# Sheets that contain selenium: density of states near the Fermi level and energy above the bulk

This table contains 13 sheets that contain selenium with their density of states near the Fermi level and energy above the bulk, calculated with PBE+D3(BJ) in GPAW.

| crystal | form | DOS within 0.2 eV of the Fermi level (states/eV per atom) | energy above the bulk (J/m²) |
|---|---|---|---|
| Ti2Sn2SeS7 | single layer | 0.157 | 0.40 |
| TiSnSe4 | single layer | 0.208 | 0.42 |
| ZrTiSn2Se8 | 2 layers | 0.235 | 0.43 |
| GaCuSb2Se5 | single layer | 0.201 | 0.43 |
| Hf2Te2SeS | single layer | 0.184 | 0.44 |
| Hf2TaSeS5 | 2 layers | 0.298 | 0.47 |
| SnTeSe | 4 layers | 0.395 | 0.48 |
| TiSbTe2Se2 | 2 layers | 0.346 | 0.48 |
| Ta2PdSe2S4 | single layer | 0.152 | 0.52 |
| HfTaSe4 | 2 layers | 0.369 | 0.56 |
| Ta2Nb2Se7S | single layer | 0.592 | 0.56 |
| HfTaTe2Se2 | 3 layers | 0.488 | 0.58 |
| NiPtSe2 | 4 layers | 0.572 | 0.89 |

Density of states near the Fermi level and energy above the bulk tend to rise together across the table. ZrTiSn2Se8 departs from the tendency relative to Ta2PdSe2S4: density of states near the Fermi level 0.235 states/eV per atom against 0.152 states/eV per atom, energy above the bulk 0.43 J/m² against 0.52 J/m². Its energy above the bulk is thus lower although its density of states near the Fermi level is higher.